This memo collects calculated Fermi velocities for 9 crystals that contain tellurium. The calculations were run with AM05 in Elk 10.4.9. The crystal structures had been relaxed with PBEsol before these calculations were run. Unlike the other columns, the mean atomic mass comes from the formula alone, not from the calculations.

| crystal | mean Fermi velocity (×10⁵ m/s) | mean atomic mass (u) |
|---|---|---|
| Cu2TeSe (P-6m2) | 7.0 | 83.42 |
| ScTe (rock salt) | 5.8 | 86.28 |
| CuTe (rock salt) | 9.6 | 95.57 |
| ZnTe (rock salt) | 6.6 | 96.49 |
| CdTe (rock salt) | 5.7 | 120.00 |
| LaTe (rock salt) | 6.3 | 133.25 |
| GeTe (NiAs type) | 6.1 | 100.11 |
| Mn2TeSe (P-6m2) | 3.3 | 79.11 |
| ScTe (NiAs type) | 3.1 | 86.28 |

Knowing the Fermi velocity of a crystal in this table says little about its mean atomic mass. ScTe (rock salt) and CdTe have nearly the same Fermi velocity (5.8 ×10⁵ m/s and 5.7 ×10⁵ m/s), yet their values of mean atomic mass differ clearly: 86.28 u and 120.00 u. Of the crystals in the table, CuTe has the highest Fermi velocity, at 9.6 ×10⁵ m/s, and ScTe (NiAs type) has the lowest, at 3.1 ×10⁵ m/s.